**Crystals that contain boron: formation energy and density of states near the Fermi level**

This table gathers calculated formation energy and density of states near the Fermi level for 7 crystals that contain boron. The calculations were done in Quantum ESPRESSO with PBE+D3(BJ).

```
crystal    structure  formation energy (eV/atom)  DOS within 0.2 eV of the Fermi level (states/eV per atom)
B4AsN3          Pmm2                     −0.2155                                                      0.054
Ga2B2AsN3       Pmm2                     −0.2591                                                      0.169
Ga2B2PN3        P3m1                     −0.1288                                                      0.225
InBBiN            Cm                      0.3950                                                      0.337
InBBiAs          R3m                      0.1475                                                      0.365
InBSbAs          R3m                      0.1439                                                      0.373
Ba3B        P6_3/mcm                      0.4196                                                      1.435
```

The formation energy spans from −0.2591 eV/atom for Ga2B2AsN3 to 0.4196 eV/atom for Ba3B. The formation energy and the density of states near the Fermi level mostly rise together here. Not every pair fits. InBBiN has a formation energy of 0.3950 eV/atom and InBSbAs one of 0.1439 eV/atom, so the formation energy of InBBiN is higher, but the density of states near the Fermi level of InBBiN is lower: 0.337 states/eV per atom, compared with 0.373 states/eV per atom for InBSbAs. The mean formation energy is −0.0521 eV/atom for the 4 crystals that contain nitrogen and 0.2370 eV/atom for those that do not.